## The density and mean nearest-neighbour distance of crystals of space group R3

Calculated values of the density and mean nearest-neighbour distance are given below for 8 crystals of space group R3. They were obtained with PET-OMat-S, using UPET. Unlike the other quantities, the mean atomic mass follows from the formula and is not a calculated result.

```
crystal    density (g/cm³)  mean nearest-neighbour distance (Å)  mean atomic mass (u)
Ni3IrSi4               8.3                               2.3829                  60.1
BaHfMn2O6              6.7                               2.0925                  52.2
Cd2SiSnO6              6.4                               1.9396                  46.8
Cr2BiAsO6              6.4                               1.9925                  48.4
CrAg6SiO8              5.8                               1.8541                  53.5
Mg2TiGeO6              4.3                               1.9190                  26.5
Li7TaO6                4.1                               1.9360                  23.3
Li7SbO6                3.3                               1.9378                  19.0
```

Crystals with a larger mean nearest-neighbour distance tend to have a higher density as well. The tendency does not hold for Li7SbO6 and CrAg6SiO8. Here Li7SbO6 has the larger mean nearest-neighbour distance (1.9378 Å, against 1.8541 Å for CrAg6SiO8), but its density, 3.3 g/cm³, is lower than the 5.8 g/cm³ found for CrAg6SiO8. At one end of the range lies Ni3IrSi4, with a mean nearest-neighbour distance of 2.3829 Å, and at the other end lies CrAg6SiO8, with a mean nearest-neighbour distance of 1.8541 Å. A nearly equal mean nearest-neighbour distance is found for Cd2SiSnO6 (1.9396 Å) and Li7TaO6 (1.9360 Å), whereas the density is 6.4 g/cm³ for the former and 4.1 g/cm³ for the latter.